The values of effective electron mass and lattice parameter a shown here for 9 crystals of space group P-62m were obtained from calculations with r2SCAN, run in the unnamed plane-wave code.

| crystal | electron mass (mₑ) | a (Å) |
|---|---|---|
| BaSr5O6 | 0.7 | 6.2192 |
| Mg6Se5S | 0.4 | 6.6063 |
| Sr2H3NO6 | 2.5 | 6.5970 |
| Rb5AgTe3 | 0.3 | 9.8158 |
| Mg6SeS5 | 0.4 | 6.3747 |
| Ca2PH3O6 | 0.6 | 6.4984 |
| Ca2AsH3O6 | 0.6 | 6.5989 |
| Li5AgTe3 | 0.5 | 7.9433 |
| Rb5CuSe3 | 0.3 | 9.0215 |

With lattice parameters a of 6.5970 Å and 6.4984 Å, Sr2H3NO6 and Ca2PH3O6 are almost alike in this respect, but the effective electron mass is 2.5 mₑ for Sr2H3NO6 and 0.6 mₑ for Ca2PH3O6. As a rule, though not without exceptions, the effective electron mass is smaller for crystals whose lattice parameter a is larger. The tendency does not hold for Ca2AsH3O6 and Mg6SeS5. Although the lattice parameter a of Ca2AsH3O6 is larger (6.5989 Å compared with 6.3747 Å), its effective electron mass of 0.6 mₑ is larger than the 0.4 mₑ of Mg6SeS5. Averaged over the 3 crystals that contain hydrogen, the effective electron mass is 1.2 mₑ, while the remaining crystals average 0.4 mₑ.